## Crystals that contain arsenic and their calculated band gap and effective hole mass

Calculations with PBEsol in VASP 6.6.1 have given us the band gap and effective hole mass of 15 crystals that contain arsenic, which are set out in the table below. The geometries entering these calculations come from an earlier relaxation with PBE. The column for mean atomic mass is derived from the formulas alone and required no calculation.

```json
[
  {"crystal": "Na3AsS4 (P-42_1c)", "band gap (eV)": 1.43, "mean atomic mass (u)": 34, "hole mass (mₑ)": 1.02},
  {"crystal": "Li2TaAsO6 (R3)", "band gap (eV)": 2.65, "mean atomic mass (u)": 37, "hole mass (mₑ)": 2.16},
  {"crystal": "Na2TaAsO6 (R-3)", "band gap (eV)": 2.31, "mean atomic mass (u)": 40, "hole mass (mₑ)": 2.17},
  {"crystal": "Mg4Cu4AsP3 (P-43m)", "band gap (eV)": 0.46, "mean atomic mass (u)": 43, "hole mass (mₑ)": 0.15},
  {"crystal": "Zr2As3PS12 (Pm)", "band gap (eV)": 0.91, "mean atomic mass (u)": 46, "hole mass (mₑ)": 0.87},
  {"crystal": "Al5Ga2As6P (Cm)", "band gap (eV)": 1.29, "mean atomic mass (u)": 54, "hole mass (mₑ)": 0.22},
  {"crystal": "CoAsP (P2_1)", "band gap (eV)": 0.35, "mean atomic mass (u)": 55, "hole mass (mₑ)": 0.61},
  {"crystal": "Al5GaInAs6P (Cm)", "band gap (eV)": 1.07, "mean atomic mass (u)": 57, "hole mass (mₑ)": 0.20},
  {"crystal": "Na3AsSe4 (P-42_1c)", "band gap (eV)": 0.47, "mean atomic mass (u)": 57, "hole mass (mₑ)": 0.79},
  {"crystal": "AlGa2As2P (P3m1)", "band gap (eV)": 0.72, "mean atomic mass (u)": 58, "hole mass (mₑ)": 0.14},
  {"crystal": "Al3Ga2As5 (R3m)", "band gap (eV)": 0.80, "mean atomic mass (u)": 60, "hole mass (mₑ)": 0.14},
  {"crystal": "Cs2AgAsCl6 (Fm-3m)", "band gap (eV)": 1.20, "mean atomic mass (u)": 66, "hole mass (mₑ)": 0.44},
  {"crystal": "AlGa4As5 (I-4m2)", "band gap (eV)": 0.39, "mean atomic mass (u)": 68, "hole mass (mₑ)": 0.07},
  {"crystal": "Ga7Sb3AsP3 (R3)", "band gap (eV)": 0.37, "mean atomic mass (u)": 73, "hole mass (mₑ)": 0.07},
  {"crystal": "InHgAsS3 (Cc)", "band gap (eV)": 0.83, "mean atomic mass (u)": 81, "hole mass (mₑ)": 0.57}
]
```

There is a general tendency for the effective hole mass to be smaller where the mean atomic mass is higher, even if not every crystal follows it. This tendency does not hold everywhere. InHgAsS3 has a higher mean atomic mass than AlGa2As2P (81 u against 58 u), yet its effective hole mass of 0.57 mₑ is larger than the 0.14 mₑ of AlGa2As2P. If we group together the 3 crystals that contain sodium, their mean effective hole mass comes to 1.33 mₑ, while the other crystals average 0.47 mₑ.